The table gives the formation energy, longitudinal speed of sound and Debye temperature calculated for 9 crystals of four elements. The calculations were performed with UPET 0.3.1 at the PET-OMat-S level.

| crystal | structure | formation energy (eV/atom) | longitudinal speed of sound (km/s) | elastic Debye temperature (K) |
|---|---|---|---|---|
| AlInB2N4 | Pm | −0.61 | 8.0 | 642 |
| Hf2TaWN2 | P4mm | −0.48 | 4.6 | 325 |
| Zn4TeSe2S | Cm | −0.65 | 4.2 | 260 |
| AlIn2AsP2 | I-4m2 | −0.34 | 5.0 | 312 |
| AlFe4Pd2Bi | R3m | 0.00 | 4.1 | 257 |
| Zr4Ta2NiGe2 | Amm2 | −0.41 | 5.0 | 340 |
| Cd4P6ICl | C2 | −0.33 | 3.9 | 249 |
| YSc2InN4 | Cm | −1.33 | 7.3 | 599 |
| Si7Ge3SnC | Cm | 0.22 | 6.1 | 424 |

Of all entries, AlInB2N4 shows the highest Debye temperature (642 K) and Cd4P6ICl the lowest (249 K). In most cases, the longitudinal speed of sound is higher where the Debye temperature is higher. A deviation is observed for Hf2TaWN2 compared with AlIn2AsP2. Its Debye temperature is higher (325 K against 312 K), but its longitudinal speed of sound (4.6 km/s) is lower than that of AlIn2AsP2 (5.0 km/s). A mean Debye temperature of 522 K is obtained for the 3 crystals that contain nitrogen, and one of 307 K for the remaining crystals.